# Data set of effective hole mass and electron affinity for sheets that contain selenium

Each row of the table is one of 10 sheets that contain selenium, and the columns give the effective hole mass and electron affinity. All values come from calculations with r2SCAN+D3(BJ), run in the unnamed code.

```
crystal	form	hole mass (mₑ)	electron affinity (eV)
Zr2HfSe6	single layer	0.20	5.07
ZrHf2Se4S2	single layer	0.22	5.00
AsSe2	single layer	0.43	3.44
In2Se3	single layer	0.45	4.00
MgPSe3	3 layers	0.57	3.81
Al2Se5	4 layers	0.66	3.92
MoTeSe	single layer	0.76	3.82
WMoSe2S2	5 layers	0.82	4.17
Sb4Se3S3	3 layers	1.19	4.92
ScSiSe3	4 layers	4.69	4.88
```

There is no clear connection between the effective hole mass and the electron affinity among these crystals. The effective hole mass ranges from 0.20 mₑ for Zr2HfSe6 to 4.69 mₑ for ScSiSe3.